Each row of the table is one of 9 films that contain scandium, and the columns give the ionisation energy, band gap and electron affinity. These values were obtained by calculation with revPBE in SIESTA. The structures used here were relaxed beforehand with PBEsol, another method.

| crystal | crystal structure | film | ionisation energy (eV) | band gap (eV) | electron affinity (eV) |
|---|---|---|---|---|---|
| ScInN2(110) | P4/mmm | 9.1 Å | 3.556 | 0.22 | 3.340 |
| ScAlInN3(11-20) | P3m1 | 7.8 Å | 3.714 | 0.39 | 3.322 |
| ScN(110) | rock salt | 9.5 Å | 2.790 | 0.41 | 2.381 |
| Sc3AlIn2N6(100) | C2/m | 14.3 Å | 3.551 | 0.45 | 3.096 |
| Sc4InN5(110) | C2/m | 12.1 Å | 3.411 | 0.97 | 2.437 |
| YSc2AlN4(010) | Cm | 6.3 Å | 3.250 | 1.68 | 1.567 |
| ScAlN2(11-20) | P3m1 | 5.0 Å | 3.927 | 1.87 | 2.062 |
| BaScIO2(100) | Cmcm | 6.0 Å | 5.588 | 2.55 | 3.037 |
| Sc2O3(0001) | R-3c | 4.7 Å | 3.616 | 2.75 | 0.868 |

As a rough rule, crystals with a larger electron affinity tend to have a smaller band gap. Not every pair follows this rule. BaScIO2(100) has a larger electron affinity than ScN(110) (3.037 eV against 2.381 eV), yet its band gap is larger: 2.55 eV against 0.41 eV.